Here we compare 10 films with (010) faces that contain arsenic by their mean nearest-neighbour distance and surface energy. All values come from calculations with PET-OMAD-S in UPET 0.3.1.

```
crystal            crystal structure    film  mean nearest-neighbour distance (Å)  surface energy (J/m²)
Ga2AsP(010)                       Cm   5.9 Å                                2.355                    0.7
RuAs4(010)                    P2_1/c  10.2 Å                                2.419                    1.4
TiWAsP(010)                     Imm2   8.3 Å                                2.440                    2.3
Al2Ga2InAs5(010)                  Cm   6.2 Å                                2.461                    0.7
Al2GaInSbAs3(010)                 Cm   4.2 Å                                2.467                    0.5
AlGaIn2As4(010)                   Cm   6.3 Å                                2.497                    0.6
GaIn3As4(010)                     Cm  10.6 Å                                2.538                    0.5
AlGaIn4As6(010)                   Cm   6.3 Å                                2.540                    0.6
In3AsP2(010)                    Imm2   6.3 Å                                2.550                    0.7
Sc6As2S(010)                    C2/m   7.4 Å                                2.588                    1.4
```

In this table, the mean nearest-neighbour distance and the surface energy show no clear relation.